# Crystals that contain rhodium, calculated density and mean nearest-neighbour distance

Listed: 20 crystals that contain rhodium, with their density and mean nearest-neighbour distance from PET-MAD-S 1.6 calculations in UPET 0.3.1. No calculation is needed for the mean atomic mass, which follows from the formula.

| crystal | density (g/cm³) | mean atomic mass (u) | mean nearest-neighbour distance (Å) |
|---|---|---|---|
| RhIr3 (I4/mmm) | 19.96 | 169.9 | 2.7125 |
| Pt2Rh (I4/mmm) | 18.39 | 164.4 | 2.7270 |
| RhIr (Pmmm) | 17.49 | 147.6 | 2.6938 |
| PtRh3 (Imm2) | 14.68 | 126.0 | 2.7132 |
| HfRh3 (Cu3Au type) | 13.48 | 121.8 | 2.7686 |
| RhIrMo6 (Pm-3) | 11.84 | 108.9 | 2.5363 |
| CdRh (NiAs type) | 9.03 | 107.7 | 2.6228 |
| BaRh2As2 (I4/mmm) | 7.62 | 98.6 | 2.6444 |
| YRh2 (cubic Laves) | 9.22 | 98.2 | 2.8107 |
| CuRh3 (Cu3Au type) | 11.59 | 93.1 | 2.6614 |
| NbV3Rh12 (Im-3m) | 11.22 | 92.5 | 2.6608 |
| ZrV3Rh12 (Im-3m) | 11.08 | 92.4 | 2.6470 |
| RhGe (CsCl type) | 10.34 | 87.8 | 2.6354 |
| Al2RhRu (P2/m) | 8.08 | 64.5 | 2.5587 |
| Al6Ni3PtRh2 (Pmm2) | 7.97 | 61.6 | 2.5371 |
| Li2InRh (F-43m) | 6.27 | 57.9 | 2.7110 |
| Al5Rh2 (P6_3/mmc) | 5.34 | 48.7 | 2.4637 |
| Li2GaRh (F-43m) | 5.92 | 46.6 | 2.5710 |
| KRhO2 (R-3m) | 5.77 | 43.5 | 2.2180 |
| NaRhO2 (R-3m) | 6.17 | 39.5 | 2.1395 |

The largest mean nearest-neighbour distance belongs to YRh2, at 2.8107 Å. The smallest belongs to NaRhO2, at 2.1395 Å. Crystals with a higher mean atomic mass mostly have a larger mean nearest-neighbour distance as well. An exception: the mean atomic mass of RhIrMo6 is higher than that of Li2InRh (108.9 u against 57.9 u), but its mean nearest-neighbour distance is smaller (2.5363 Å against 2.7110 Å).